Calculations with PBEsol, performed in VASP, provide the elastic constant C11 and Poisson's ratio of the 9 crystals of space group P6/mmm shown below.

| crystal | C11 (GPa) | Poisson's ratio |
|---|---|---|
| TiCu2 | 275.7 | 0.315 |
| Li2Pt | 103.8 | 0.305 |
| WSe3 | 127.2 | 0.283 |
| WS3 | 163.3 | 0.275 |
| LuCo3B2 | 423.7 | 0.255 |
| WO3 | 388.4 | 0.241 |
| LiHgC12 | 667.0 | 0.204 |
| LiZnC12 | 683.4 | 0.202 |
| ScHf3B8 | 612.0 | 0.121 |

The highest elastic constant C11 belongs to LiZnC12 (683.4 GPa), the lowest to Li2Pt (103.8 GPa). Across the table, the elastic constant C11 is usually lower where the Poisson's ratio is higher.

Against this tendency, the elastic constant C11 of TiCu2 is higher than that of WSe3, 275.7 GPa as opposed to 127.2 GPa, even though TiCu2 has the higher Poisson's ratio of the two (0.315 as opposed to 0.283). Along WO3 388.4 GPa, WS3 163.3 GPa, WSe3 127.2 GPa, where a single element is exchanged for the one below it in the periodic table, every step brings a decrease in elastic constant C11.